### Calculated band gap, ionisation energy and electron affinity for films with (11-20) faces

The table below lists the band gap, ionisation energy and electron affinity of 7 films with (11-20) faces, all calculated with MS2 in GPAW 26.7.0. The atomic positions and cell shapes were taken from a relaxation with PBEsol.

```
crystal	crystal structure	film	band gap (eV)	ionisation energy (eV)	electron affinity (eV)
Li2BrCl(11-20)	–	8 Å, Cl at the surface	6.1	7.52	1.5
Li2IBr(11-20)	–	8 Å, I at the surface	5.3	7.04	1.7
GaP(11-20)	wurtzite	7.7 Å	2.0	5.79	3.8
Al2GaP3(11-20)	P3m1	7.7 Å	1.6	5.95	4.3
GaAlAs2(11-20)	R3m	16.1 Å	1.1	5.37	4.2
TlBiTe2(11-20)	R-3m	9.0 Å	0.6	4.52	3.9
Si2GeC(11-20)	P3m1	6.8 Å	0.3	4.59	4.3
```

Now compare band gap with electron affinity. On the whole, the crystals with a larger band gap are the ones whose electron affinity is smaller. Compare Al2GaP3(11-20) and TlBiTe2(11-20). Al2GaP3(11-20) has the larger band gap, 1.6 eV against 0.6 eV. But its electron affinity, 4.3 eV, is larger than the 3.9 eV of TlBiTe2(11-20). If we pick out the 3 crystals that contain gallium, their mean electron affinity is 4.1 eV, compared with 2.9 eV for the remaining ones.